Table of maximum atomic spin moments for crystals of space group P-6m2

This table covers 6 crystals of space group P-6m2. Listed are maximum atomic spin moments, calculated at the PBE+rVV10L level with VASP. Structural relaxation was done separately, with PBE+D3(BJ), before these runs. Mean atomic mass comes directly from the chemical formula, not from the calculations.

```
crystal   max. spin moment of an atom (μB)  mean atomic mass (u)
VSbAs2I2                               1.0                  96.1
Ti2ReWS8                               0.4                  60.2
TaVSe4                                 0.9                  91.3
VMoSe2S2                               0.7                  61.5
V2ReWS8                                0.5                  60.7
ReTeS                                  0.3                 115.3
```

The data show no consistent pattern between maximum atomic spin moment and mean atomic mass. The largest maximum atomic spin moment in the table belongs to VSbAs2I2 at 1.0 μB, the smallest to ReTeS at 0.3 μB. The 3 entries that contain rhenium have an average maximum atomic spin moment of 0.4 μB, compared with 0.9 μB for all other entries.